Calculated density and volume per atom of crystals of two elements

Calculations with the unnamed plane-wave code at the PBEsol level furnish the density and volume per atom of the 9 crystals of two elements collected in the following table. Unlike the other columns, the mean atomic mass is fixed by the formula alone and was not calculated.

```
crystal  structure  density (g/cm³)  mean atomic mass (u)  volume per atom (Å³)
Si2Sn         C2/m             3.99                  58.3                  24.2
IrSe2       rutile             9.51                 116.7                  20.4
Al2Cu       P4/mmm             4.11                  39.2                  15.8
V5S4          I4/m             5.20                  42.6                  13.6
WO3         P4/ncc             7.10                  58.0                  13.6
Al2Ni       P2_1/m             4.69                  37.6                  13.3
CoRu7       P4/mmm            12.25                  95.8                  13.0
CuIr     CsCl type            16.75                 127.9                  12.7
CoMo        P4/mmm            10.29                  77.4                  12.5
```

In most cases, the crystal with the higher density of a given pair is the one with the smaller volume per atom. Compare IrSe2 with Al2Ni: the density is higher for IrSe2 (9.51 g/cm³, against 4.69 g/cm³), whereas the volume per atom is larger (20.4 Å³, against 13.3 Å³). Although its atoms occupy more room, IrSe2 is denser than Al2Ni. This follows entirely from the mean atomic mass, which is 116.7 u for IrSe2 but only 37.6 u for Al2Ni. At 24.2 Å³, the volume per atom of Si2Sn is the largest in the table, whereas that of CoMo, at 12.5 Å³, is the smallest.